Crystals of space group P2: lattice parameter b, Debye temperature and lattice parameter a

The table lists lattice parameter b, Debye temperature and lattice parameter a for 6 crystals of space group P2, calculated with SevenNet-l3i5+D3(BJ) in SevenNet 0.13.0.

```
crystal      b (Å)  elastic Debye temperature (K)   a (Å)
ScTa2AlO8   5.6082                          498.2  4.6697
LaYTa2O8    5.6019                          407.9  5.2235
YScTa2O8    5.6972                          395.4  4.9830
LaScTa2O8   5.7260                          378.3  5.1068
ZrHfTiSnO8  5.6002                          375.3  5.5954
HfSiO4      5.5183                          224.5  5.8694
```

The highest Debye temperature belongs to ScTa2AlO8 (498.2 K), the lowest to HfSiO4 (224.5 K). By and large, the crystals with the larger lattice parameter a are those with the lower Debye temperature. LaYTa2O8 and YScTa2O8 break the pattern. The lattice parameter a of LaYTa2O8 is larger (5.2235 Å against 4.9830 Å), but its Debye temperature is higher (407.9 K against 395.4 K).